A table of density of states near the Fermi level and surface energy for films that contain niobium

What follows is a table of 13 films that contain niobium with their density of states near the Fermi level and surface energy, each value calculated with PBEsol in FLEUR.

| crystal | crystal structure | film | DOS within 0.2 eV of the Fermi level (states/eV per atom) | surface energy (J/m²) |
|---|---|---|---|---|
| NbCo3(111) | Cu3Au type | 4.1 Å | 1.945 | 2.9 |
| Nb2AsP(010) | Imm2 | 8.5 Å | 0.715 | 2.8 |
| NbPt2(001) | Immm | 4.2 Å | 1.012 | 2.6 |
| TaNb(010) | Cmmm | 13.9 Å | 1.293 | 2.4 |
| TaNb3(110) | Fm-3m | 4.6 Å | 1.340 | 2.4 |
| TaNbRu2(100) | P2/m | 4.5 Å | 0.827 | 2.4 |
| NbAl3(100) | I4/mmm | 3.8 Å | 0.985 | 2.2 |
| Ti3Nb(100) | I4/mmm | 7.8 Å | 1.851 | 1.9 |
| TaNbC2(110) | P4/mmm | 11.1 Å | 0.351 | 1.8 |
| Nb3Au2(001) | I4/mmm | 22.7 Å | 0.775 | 1.8 |
| TaNb2C3(001) | I4/mmm | 20.0 Å | 0.315 | 1.7 |
| NbC(001) | rock salt | 17.8 Å | 0.379 | 1.7 |
| NbMoAs2(10-10) | P-3m1 | 14.4 Å | 0.532 | 1.6 |

- The density of states near the Fermi level and the surface energy broadly go together here, so that a higher density of states near the Fermi level usually comes with a higher surface energy.
- Ti3Nb(100) and Nb2AsP(010) go against the trend. With a density of states near the Fermi level of 1.851 states/eV per atom, Ti3Nb(100) lies above Nb2AsP(010) at 0.715 states/eV per atom, while its surface energy is lower, at 1.9 J/m² against 2.8 J/m².
- Of all the crystals in the table, NbCo3(111) has the highest density of states near the Fermi level, at 1.945 states/eV per atom, while TaNb2C3(001) has the lowest, at 0.315 states/eV per atom.
- If you separate out the 3 crystals that contain carbon, their mean density of states near the Fermi level is 0.348 states/eV per atom, against 1.127 states/eV per atom for the remaining ones.